Below are band gaps of 7 crystals that contain oxygen. None of the values is measured. They were computed in VASP with mBJ+SOC. Structure relaxation used a different method: r2SCAN. Mean atomic mass comes from the chemical formula, not from the calculations.

| crystal | structure | band gap (eV) | mean atomic mass (u) |
|---|---|---|---|
| BeO | rock salt | 9.891 | 13 |
| GeO2 | P6_222 | 5.962 | 35 |
| SnO2 | P6_222 | 4.039 | 50 |
| MgPb2TeO6 | Fm-3m | 3.871 | 66 |
| BaO | rock salt | 3.390 | 77 |
| KLaSn2O6 | P4/mmm | 3.168 | 51 |
| BiVO4 | I4_1/amd | 2.838 | 54 |

- The trend is negative. A larger band gap usually comes with a lower mean atomic mass.
- Compare MgPb2TeO6 with KLaSn2O6. The band gap of MgPb2TeO6 is larger, at 3.871 eV against 3.168 eV. The mean atomic mass of MgPb2TeO6 is higher, at 66 u against 51 u. This breaks the trend.
- The tendency also breaks for BaO and BiVO4. BaO leads in band gap with 3.390 eV to 2.838 eV. Its mean atomic mass of 77 u is nonetheless higher than the 54 u found for BiVO4.
- BeO has the largest band gap in the table: 9.891 eV. BiVO4 has the smallest: 2.838 eV.